# Calculated values: refractive index and band gap of crystals of two elements

The table below lists refractive index and band gap for 8 crystals of two elements, calculated with revPBE in the unnamed code.

| crystal | structure | long-wavelength refractive index | band gap (eV) |
|---|---|---|---|
| HfO2 | P4_2/nmc | 2.24 | 4.7 |
| HfO2 | Pbca | 2.20 | 4.0 |
| CaSe | rock salt | 2.34 | 2.2 |
| MgTe | NiAs type | 2.97 | 0.9 |
| Ta2O5 | Cmmm | 2.31 | 2.2 |
| HfO2 | fluorite | 2.30 | 3.8 |
| CaTe | rock salt | 2.53 | 1.7 |
| TiO2 | P4_2/mnm | 2.80 | 1.9 |

The refractive index of MgTe is the highest in the set (2.97), and that of HfO2 (Pbca) is the lowest (2.20). There is an inverse tendency between refractive index and band gap. Where the refractive index is higher, the band gap is mostly smaller. HfO2 (P4_2/nmc) goes against this: its refractive index is higher than that of HfO2 (Pbca) (2.24 against 2.20), yet its band gap is larger (4.7 eV against 4.0 eV). Ta2O5 and HfO2 (fluorite) have nearly the same refractive index (2.31 and 2.30) but clearly different band gap (2.2 eV and 3.8 eV). Mean refractive index: 2.25 for the 3 crystals that contain hafnium, 2.59 for the remaining ones.